**Point defects in crystals that contain zirconium and their computed change in volume per atom and maximum gap near the Fermi level**

Here is what I got for 8 point defects in crystals that contain zirconium. The table lists their change in volume per atom and maximum gap near the Fermi level, all calculated with PBEsol in GPAW 26.7.0.

```
crystal,crystal structure,defect,change in volume (%),max. gap near the Fermi level (eV)
ZrPtGe,half-Heusler,"Ti-doped, cell of 24 atoms",-1.195,1.2
ZrGePb2O6,I4mm,8.33% N,0.814,1.6
ZrTiPb2O6,I4mm,16.7% N,1.532,1.7
Ba3Zr2O7,I4/mmm,"P-doped, cell of 24 atoms",5.027,1.7
ZrTi3O8,C222,"In-doped, cell of 36 atoms",2.557,2.1
BaZrO3,cubic perovskite,"Pb-doped, cell of 35 atoms",-0.151,3.2
ZrO2,rutile,"6.25% F, +1% biaxial strain in the (001) plane",0.339,3.7
Zr3GeO8,I-42m,"Sc-doped, cell of 24 atoms",-0.004,4.1
```

I can't see any clear relation between the change in volume per atom and the maximum gap near the Fermi level in this table.